# Formation energy and volume per atom in a set of crystals of the Cu3Au type

The formation energy and volume per atom tabulated here were calculated for 12 crystals of the Cu3Au type. The calculations used LDA and were run in VASP 6.6.1. It is usual for LDA to underestimate volumes slightly, so the densities given here are likely to be a little high.

| crystal | formation energy (eV/atom) | volume per atom (Å³) |
|---|---|---|
| TiZn3 | -0.2235 | 13.8 |
| Ag3Bi | 0.0866 | 19.0 |
| Ce3Ga | -0.2029 | 22.4 |
| AlPt3 | -0.7193 | 14.3 |
| Ag3Sb | 0.0293 | 18.0 |
| Ce3In | -0.1296 | 24.8 |
| Ru3Ge | 0.2425 | 13.4 |
| Ce3Al | -0.0859 | 23.0 |
| ScAl3 | -0.5040 | 16.4 |
| Li3Sb | -0.4997 | 17.2 |
| LaIn3 | -0.5401 | 25.2 |
| MgPd3 | -0.4764 | 14.5 |

- In terms of volume per atom, LaIn3 (25.2 Å³) and Ru3Ge (13.4 Å³) mark the two ends of the range.
- The formation energy and the volume per atom do not appear to be related in any consistent way here.
- Averaged over the 3 crystals that contain cerium, the volume per atom is 23.4 Å³. For the remaining crystals the average is 16.9 Å³.
- Moving down the group within the series Ce3Al 23.0 Å³, Ce3Ga 22.4 Å³, Ce3In 24.8 Å³, the volume per atom goes up at some steps and down at others.